Computed ionisation energy and electron affinity for films with (0001) faces that contain nitrogen

For 9 films with (0001) faces that contain nitrogen, we calculated the ionisation energy and electron affinity with HSE06@PBE, using GPAW 26.7.0. The results are collected in the table below. Before the calculations reported here, each structure was relaxed with PBEsol.

| crystal | crystal structure | film | ionisation energy (eV) | electron affinity (eV) |
|---|---|---|---|---|
| Ga3NO3(0001) | P6_3/m | 6.2 Å | 7.285 | 4.27 |
| Sn3N4(0001) | P6_3/m | 3.4 Å | 6.917 | 4.68 |
| Ge3N4(0001) | P6_3/m | 4.6 Å | 6.912 | 5.36 |
| Si3N4(0001) | P6_3/m | 4.4 Å | 6.737 | 4.08 |
| Si15P2N18(0001) | – | 7 Å, P at the surface | 6.715 | 3.91 |
| Si15As2N18(0001) | – | 7 Å, As at the surface | 5.862 | 3.91 |
| Si15Sb2N18(0001) | – | 7 Å, Sb at the surface | 5.725 | 3.41 |
| Sr3GaN3(0001) | P6_3/m | 13.4 Å | 4.170 | 2.59 |
| Sr3AlN3(0001) | P6_3/m | 13.3 Å | 4.154 | 2.61 |

Looking at the ionisation energy, the largest value belongs to Ga3NO3(0001) (7.285 eV) and the smallest to Sr3AlN3(0001) (4.154 eV). On the whole, the electron affinity rises with the ionisation energy. Ga3NO3(0001) and Ge3N4(0001) run against this pattern. Ga3NO3(0001) has the higher ionisation energy (7.285 eV vs. 6.912 eV), and still its electron affinity, 4.27 eV, is smaller than the 5.36 eV found for Ge3N4(0001).